This table holds calculated values of density, volume per atom and formation energy for 13 crystals of 5 elements. The calculations used PBE and were run in CP2K 2026.2. No calculation was needed for the mean atomic mass, which follows from the formula.

| crystal | structure | density (g/cm³) | volume per atom (Å³) | formation energy (eV/atom) | mean atomic mass (u) |
|---|---|---|---|---|---|
| ZrHf2Si2GeN8 | C2 | 6.70 | 12.2 | -1.123 | 49.2 |
| Zn2Cd2GeSn3O12 | R3 | 6.48 | 12.5 | -1.318 | 48.8 |
| CoNi2PtSi2Ge2 | Pm | 8.66 | 13.7 | -0.368 | 71.6 |
| HfSiGe3SnN8 | Pm | 5.65 | 13.8 | -0.289 | 46.8 |
| TiNbAl3PtRu4 | Amm2 | 9.32 | 14.6 | -0.681 | 82.1 |
| Ti2TaVSi4Ge4 | C222 | 6.78 | 14.9 | -0.357 | 60.9 |
| CaTi2PbSO5 | Amm2 | 4.96 | 15.2 | -2.457 | 45.5 |
| CaTi2PbTeO5 | Amm2 | 5.16 | 17.7 | -2.303 | 55.1 |
| YCd4SbS3O | Pmmm | 5.34 | 24.0 | -0.717 | 77.2 |
| AlGa2In3As3P3 | P31m | 4.54 | 25.3 | -0.288 | 69.0 |
| ScGe2Sb3Te4Se4 | C222 | 5.51 | 29.8 | -0.285 | 98.7 |
| Sn2Pb2TeSe2S | P4/mmm | 6.70 | 30.0 | -0.429 | 121.2 |
| Sn2Pb2TeSeS2 | Pmm2 | 6.31 | 30.3 | -0.435 | 115.3 |

The volume per atom is largest for Sn2Pb2TeSeS2 at 30.3 Å³ and smallest for ZrHf2Si2GeN8 at 12.2 Å³. As the volume per atom grows, the mean atomic mass tends to grow with it, though not in every case. Compare CaTi2PbSO5 and CoNi2PtSi2Ge2: the volume per atom is 15.2 Å³ for CaTi2PbSO5 and 13.7 Å³ for CoNi2PtSi2Ge2, while the mean atomic mass is 45.5 u and 71.6 u. Against the tendency, the mean atomic mass of CaTi2PbSO5 is lower. Crystals that contain selenium (3 in the table) reach a mean volume per atom of 30.0 Å³, compared with 16.4 Å³ for the rest.

Measured volumes are usually slightly smaller than those from PBE, so the densities here are likely slightly too low. Some of these crystals exist only on paper, and calculations like these cannot show which of them can be made.